PBE+rVV10L calculations with VASP 6.6.1 were performed for 14 crystals that contain hafnium, and the resulting minimum direct gaps are given in the table. Prior to these calculations, all structures were relaxed with PBEsol. The values of the mean atomic mass are derived from the composition alone and are not results of the calculations.

| crystal | mean atomic mass (u) | minimum direct gap (eV) |
|---|---|---|
| Zr3HfS8 (C2/c) | 59 | 0.892 |
| Hf3GeO8 (P-4m2) | 61 | 1.160 |
| Hf3Ge3N8 (Pm) | 62 | 1.716 |
| HfCd2GeO6 (R3) | 57 | 2.158 |
| HfTi3O8 (P-4m2) | 38 | 2.242 |
| Hf3TiO8 (P-4m2) | 59 | 2.309 |
| BaSrHfTiO6 (Pmmm) | 55 | 2.487 |
| Hf3Si3N8 (R3) | 52 | 2.781 |
| ZrHfPb2O6 (Amm2) | 78 | 2.864 |
| SrCaHf2O6 (P4/mmm) | 58 | 3.815 |
| HfO2 (P2_1/c) | 70 | 4.058 |
| Zr3HfO8 (C2/c) | 48 | 4.163 |
| ZrHfO4 (Pc) | 56 | 4.214 |
| ZrHfO4 (Pmc2_1) | 56 | 4.445 |

The minimum direct gaps are not ordered in any evident manner by the mean atomic masses. A mean minimum direct gap of 1.678 eV is found for the 3 crystals that contain germanium, and of 3.115 eV for the others. Among the crystals listed, ZrHfO4 (Pmc2_1) exhibits the largest minimum direct gap, at 4.445 eV, while Zr3HfS8 exhibits the smallest, at 0.892 eV.